### Calculated formation energy and Young's modulus for crystals that contain tantalum

Calculated formation energy and Young's modulus of 9 crystals that contain tantalum are collected in the table. All values were obtained with PET-OMAD-S in UPET.

| crystal | formation energy (eV/atom) | Young's modulus (GPa) |
|---|---|---|
| Ta3Au (Pm-3n) | -0.084 | 182.44 |
| TaWCN (Cm) | -0.702 | 567.24 |
| Ta2NbN3 (P-6m2) | -1.356 | 485.38 |
| Ta2VN3 (P-6) | -1.221 | 427.20 |
| Ta5Nb3C8 (R3m) | -0.668 | 377.26 |
| TaAs2 (C2/m) | -0.521 | 209.25 |
| TaAl2Ru (I4/mmm) | -0.225 | 154.03 |
| TaAs (I4_1md) | -0.599 | 231.85 |
| Ta2PC (P6_3/mmc) | -0.839 | 339.58 |

The Young's modulus mostly decreases as the formation energy increases. TaWCN departs from this trend. Its formation energy is higher than that of Ta2VN3 (-0.702 eV/atom against -1.221 eV/atom), yet its Young's modulus is higher (567.24 GPa against 427.20 GPa).